This memo covers 8 films with (0001) faces. Their surface energy, mean nearest-neighbour distance, band gap and ionisation energy come from PBE+D3(BJ) calculations run in CP2K 2026.2 and are given in the table that follows.

| crystal | crystal structure | film | surface energy (J/m²) | mean nearest-neighbour distance (Å) | band gap (eV) | ionisation energy (eV) |
|---|---|---|---|---|---|---|
| Te(0001) | P3_121 | 11.9 Å | 0.47 | 3.09 | 0.27 | 5.3 |
| Ge3N4(0001) | P6_3/m | 7.8 Å | 2.20 | 1.81 | 0.66 | 6.0 |
| Si3N4(0001) | P6_3/m | 4.4 Å | 3.20 | 1.67 | 1.36 | 6.0 |
| In2O3(0001) | R-3c | 9.8 Å | 1.34 | 2.11 | 1.31 | 6.5 |
| AlGaO3(0001) | R-3 | 8.8 Å | 1.35 | 1.87 | 3.53 | 6.6 |
| SnO2(0001) | P3_121 | 10.4 Å | 0.96 | 1.96 | 1.54 | 7.2 |
| GeO2(0001) | P3_221 | 7.6 Å | 1.10 | 1.78 | 2.56 | 8.3 |
| SiO2(0001) | P3_221 | 5.5 Å | 2.40 | 1.58 | 3.69 | 8.5 |

The largest band gap in the table belongs to SiO2(0001), and the smallest band gap belongs to Te(0001). Sorting by band gap and by ionisation energy gives broadly similar orders, since crystals with a larger band gap tend to have a higher ionisation energy. When Si3N4(0001) and In2O3(0001) are compared, the tendency is reversed: Si3N4(0001) has the larger band gap, 1.36 eV against 1.31 eV, yet its ionisation energy is lower, 6.0 eV against 6.5 eV.